# Calculated lattice parameter a, density and band gap of crystals of space group R-3m that contain nitrogen

The table lists the lattice parameter a, density and band gap of 9 crystals of space group R-3m that contain nitrogen. All values were calculated with LDA in the unnamed plane-wave code. LDA usually gives volumes slightly smaller than measured, and so densities slightly too high.

```
crystal,a (Å),density (g/cm³),band gap (eV)
MgCN2,3.21,2.56,3.56
CdCN2,3.47,5.06,2.21
Sc3In2N5,3.20,6.33,1.10
Sc3Ga2N5,3.09,5.63,0.82
Y2ScInN4,3.33,6.41,0.72
ScAlN2,3.01,4.37,0.60
Y2ScGaN4,3.26,6.05,0.45
Nb2CN,3.11,8.25,0.00
GeSnN2,3.26,7.29,0.00
```

No clear relation between the band gap and the lattice parameter a is apparent in these data. The largest lattice parameter a in the table is that of CdCN2, 3.47 Å. The smallest is that of ScAlN2, 3.01 Å.